Here we compare 12 films with (100) faces. For each, the table gives the minimum direct gap and electron affinity. These were calculated with HSE06@PBE, using GPAW. Structure relaxation was done separately, with PBEsol.

| crystal | crystal structure | film | minimum direct gap (eV) | electron affinity (eV) |
|---|---|---|---|---|
| InBAsP(100) | Pmn2_1 | 7.4 Å | 1.9 | 3.8 |
| BaCaH2Cl2(100) | – | 9 Å, Ca at the surface | 5.3 | 1.5 |
| Si3GeSn2(100) | Imm2 | 4.1 Å, H-capped | 2.1 | 3.1 |
| BaPbH2Cl2(100) | – | 9 Å, Pb at the surface | 3.0 | 2.5 |
| Pb2SeS(100) | P4/nmm | 8.6 Å | 1.7 | 3.3 |
| Mg3Se2S(100) | I-4m2 | 6.2 Å | 3.7 | 3.0 |
| NaLaCd4P4(100) | P2/m | 21.0 Å | 1.5 | 3.0 |
| AlIn2P3(100) | I-4m2 | 6.1 Å | 1.5 | 4.6 |
| Ga3SbAs2(100) | Imm2 | 4.1 Å | 2.2 | 3.4 |
| AlIn2SbP2(100) | Imm2 | 6.3 Å | 1.2 | 4.5 |
| MgZn3S4(100) | Pmn2_1 | 9.6 Å | 3.9 | 3.0 |
| AlIn2As3(100) | I-4m2 | 4.2 Å | 2.2 | 3.4 |

The largest electron affinity in the table is that of AlIn2P3(100). The smallest is that of BaCaH2Cl2(100). A larger minimum direct gap usually means a smaller electron affinity in this table. The link is a tendency, not an exact one. Ga3SbAs2(100) and NaLaCd4P4(100) do not fit the tendency. Ga3SbAs2(100) has a larger minimum direct gap (2.2 eV, against 1.5 eV for NaLaCd4P4(100)). Its electron affinity is larger all the same (3.4 eV, against 3.0 eV).